Table of band gaps for crystals that contain germanium

Using VASP, the band gaps of the 6 crystals that contain germanium collected in this table were computed with r2SCAN+rVV10. Mean atomic masses were obtained from the formulas and are not outputs of the calculations.

| crystal | mean atomic mass (u) | band gap (eV) |
|---|---|---|
| Ge2SnO3 (Cmmm) | 52 | 0.0 |
| HgGeCl4 (I-4) | 69 | 2.0 |
| Tl2GeF4 (P-42m) | 80 | 2.1 |
| Ge3BSb3 (Pm) | 85 | 0.0 |
| Ge2Sb2Te5 (P-3m1) | 114 | 0.3 |
| GeSb2Te4 (I422) | 118 | 0.0 |

The 3 crystals that contain antimony have a mean band gap of 0.1 eV, compared with 1.4 eV for the rest. For these entries, knowing the band gap does not allow the mean atomic mass to be judged in any clear way.